Below are 11 crystals that contain cobalt. Their Young's modulus and bulk modulus were calculated with MACE-MPA-0. The program was MACE.

```
crystal       structure  Young's modulus (GPa)  bulk modulus (GPa)
Ce2InCoAg        Pmc2_1                  58.45                  66
CoAuGe2          Pmn2_1                  86.86                  96
CoCuO4             Cmmm                  88.49                 154
CoAg3        Cu3Au type                  95.29                 100
Lu2CoPtC2          Pmmm                 180.31                 148
AlCo6Cu          P4/mmm                 183.41                 173
Co5Pd3Si8            Cm                 184.68                 171
Fe2CoNi2           Imm2                 198.39                 174
Al2CoPtMo12        Fm-3                 244.14                 250
ZrTaCo4Si4         C2/m                 286.94                 208
Ta6MnCoC8          C2/m                 337.59                 344
```

The Young's modulus ranges from 58.45 GPa for Ce2InCoAg to 337.59 GPa for Ta6MnCoC8. Crystals with a higher bulk modulus mostly have a higher Young's modulus as well. The tendency does not hold for CoCuO4 and CoAg3. The bulk modulus of CoCuO4 is 154 GPa, that of CoAg3 is 100 GPa. The Young's modulus of CoCuO4 is 88.49 GPa, that of CoAg3 is 95.29 GPa, so it is lower for CoCuO4. Whether all of these crystals can be made is not answered by such calculations. Some of them have only been studied on paper.